Crystals of space group R-3: Debye temperature, mean nearest-neighbour distance and bulk modulus

Each row gives the calculated Debye temperature, mean nearest-neighbour distance and bulk modulus of one of 15 crystals of space group R-3 (SevenNet-0, SevenNet 0.13.0).

| crystal | elastic Debye temperature (K) | mean nearest-neighbour distance (Å) | bulk modulus (GPa) |
|---|---|---|---|
| CaMg3Te8 | 121.6 | 2.8512 | 36 |
| Zr3Au4 | 147.7 | 2.8064 | 139 |
| Zr3Nb3Hg2 | 171.1 | 2.7298 | 110 |
| Na8HfO6 | 374.7 | 2.2461 | 61 |
| ScIn3O6 | 428.3 | 2.1292 | 156 |
| La2AlBiO6 | 296.5 | 2.0909 | 125 |
| La2YAlO6 | 398.9 | 2.0716 | 132 |
| MgHfO3 | 454.1 | 2.0459 | 146 |
| Lu2YAlO6 | 442.5 | 2.0370 | 132 |
| La2AlRuO6 | 357.6 | 2.0366 | 174 |
| MgMnO3 | 612.8 | 1.9482 | 148 |
| MnCoO3 | 460.9 | 1.9444 | 132 |
| TiMnO3 | 496.7 | 1.9405 | 148 |
| ScAl3O6 | 819.6 | 1.9022 | 210 |
| Ba2ZnB6O12 | 361.1 | 1.5324 | 57 |

Where the mean nearest-neighbour distance is larger, the Debye temperature tends to be lower. Compare MgHfO3 and Ba2ZnB6O12: the mean nearest-neighbour distance is 2.0459 Å against 1.5324 Å, so larger for MgHfO3, but the Debye temperature of MgHfO3, 454.1 K, is higher than the 361.1 K of Ba2ZnB6O12.

The same holds for ScIn3O6 relative to La2AlRuO6: with 2.1292 Å against 2.0366 Å, ScIn3O6 has the larger mean nearest-neighbour distance, and its Debye temperature is nevertheless higher, at 428.3 K against 357.6 K. The highest Debye temperature belongs to ScAl3O6 (819.6 K), the lowest to CaMg3Te8 (121.6 K). For the 12 crystals that contain oxygen, the Debye temperature averages 458.6 K. For the others it averages 146.8 K. Some of these crystals exist only on paper, and calculations like these do not show which of them can be made.